### The electron affinity, band gap and ionisation energy of sheets that contain tellurium

We consider here 8 sheets that contain tellurium, whose electron affinity, band gap and ionisation energy were computed with r2SCAN+rVV10 in VASP and are listed in the table that follows. The geometries used here are those obtained from an earlier relaxation with PBE+D3(BJ).

```
crystal                              form  electron affinity (eV)  band gap (eV)  ionisation energy (eV)
MoTe2                parallel, Te over Te                    3.88            1.1                    4.99
InTe                 parallel, Te over Te                    3.92            1.5                    5.44
MnBi2Te4    parallel, Te over a deeper Te                    3.97            0.7                    4.71
Sb2Te2O                          2 layers                    4.16            0.5                    4.68
Sb2Te3                           2 layers                    4.23            0.5                    4.73
Bi5SbTe8Se                       2 layers                    4.47            0.6                    5.08
CrGeTe3                      single layer                    4.54            0.5                    5.04
Sc2Te3                           3 layers                    4.95            0.5                    5.49
```

A mean band gap of 0.5 eV is found for the 3 crystals that contain antimony, and one of 0.9 eV for the remaining crystals. A larger electron affinity tends to go with a smaller band gap in this table. Compare Bi5SbTe8Se with Sb2Te2O: the electron affinity is larger for Bi5SbTe8Se (4.47 eV, against 4.16 eV), whereas the band gap is larger (0.6 eV, against 0.5 eV).